Listed below are 11 films with (111) faces with their density of states near the Fermi level and net spin moment per atom. These are calculated values, obtained with WC in FLEUR. Before these calculations, the structures were relaxed with PBEsol.

```
crystal       crystal structure                    film  DOS within 0.2 eV of the Fermi level (states/eV per atom)  net moment per atom (μB)
Fe(111)                     bcc                   8.9 Å                                                      1.267                      2.22
Fe3Pt(111)           Cu3Au type                   6.4 Å                                                      1.304                      2.19
Fe3Ni(111)           Cu3Au type                   6.0 Å                                                      1.213                      2.09
GaFe3(111)           Cu3Au type                   8.3 Å                                                      0.995                      1.72
Co(111)                     fcc                  18.0 Å                                                      1.070                      1.64
Mn3Ge(111)           Cu3Au type                   6.2 Å                                                      1.408                      1.30
FeNi3(111)           Cu3Au type                   4.0 Å                                                      1.137                      1.17
Ni(111)                     fcc                   4.0 Å                                                      1.841                      0.72
GaNi3(111)           Cu3Au type                   8.1 Å                                                      0.991                      0.20
Mo3S2O4(111)                  –   8 Å, S at the surface                                                      0.661                      0.18
FeRu(111)                     –  8 Å, Ru at the surface                                                      1.522                      0.03
```

The density of states near the Fermi level is highest for Ni(111) and lowest for Mo3S2O4(111), at 1.841 states/eV per atom and 0.661 states/eV per atom. As far as this table shows, the net spin moment per atom gives no clear indication of the density of states near the Fermi level.